The data set contains 13 point defects in crystals that contain tellurium. For each, the defect formation energy, outward shift of the neighbours and maximum shift of a host atom were calculated with r2SCAN+D3(BJ), using VASP 6.6.1.

\begin{tabular}{lrrrrr}
\hline
crystal & crystal structure & defect & defect formation energy (eV) & mean outward shift of neighbours (Å) & max. shift of a host atom (Å) \\
\hline
Sb2Te3 & R-3m & Te-on-Sb antisite, cell of 35 atoms & 1.4 & 0.023 & 0.03 \\
HfTeSe & P3m1 & Se-on-Te antisite, cell of 27 atoms & -0.9 & -0.030 & 0.04 \\
Hf3Te3Se2S & P3m1 & Se-on-S antisite, cell of 36 atoms & 0.5 & 0.039 & 0.04 \\
Ga2TeSe & P6\_3mc & Se-on-Te antisite, cell of 32 atoms & -0.6 & -0.057 & 0.06 \\
Sn2TeS3 & P3m1 & Te-on-Sn antisite (next to 3 S and 3 Te), cell of 24 atoms & 1.2 & 0.075 & 0.08 \\
Ga4Te3Se & P3m1 & Te-on-Se antisite, cell of 32 atoms & 0.4 & 0.080 & 0.08 \\
Mo2TeSe3 & P3m1 & Mo vacancy (next to 3 Se and 3 Te), cell of 23 atoms & 4.0 & -0.063 & 0.11 \\
BiSb3Te3Se3 & R3m & Bi-on-Se antisite (next to 3 Bi and 3 Sb), cell of 30 atoms & 1.9 & 0.064 & 0.14 \\
W2TeSe2S & P3m1 & Se-on-W antisite (next to 3 S and 3 Se), cell of 24 atoms & 5.1 & 0.097 & 0.17 \\
Bi3SbTe4Se2 & R3m & Se vacancy (site 1 of 2), cell of 29 atoms & 1.8 & -0.128 & 0.21 \\
In2TeSe & P3m1 & Se vacancy (site 2 of 2), cell of 31 atoms & 3.0 & -0.222 & 0.22 \\
Bi2Sb2Te5Se & R3m & Se-on-Bi antisite (site 2 of 2), cell of 30 atoms & 1.7 & -0.088 & 0.27 \\
ZrPtTeSe3 & P3m1 & Pt vacancy, cell of 23 atoms & 3.0 & -0.120 & 0.82 \\
\hline
\end{tabular}

A larger maximum shift of a host atom goes, for most of the crystals, with a higher defect formation energy. The Se-on-Bi antisite in Bi2Sb2Te5Se and the Mo vacancy in Mo2TeSe3 run against the tendency: with a maximum shift of a host atom of 0.27 Å against 0.11 Å, the Se-on-Bi antisite in Bi2Sb2Te5Se has the larger maximum shift of a host atom, whereas its defect formation energy, 1.7 eV against 4.0 eV, is lower.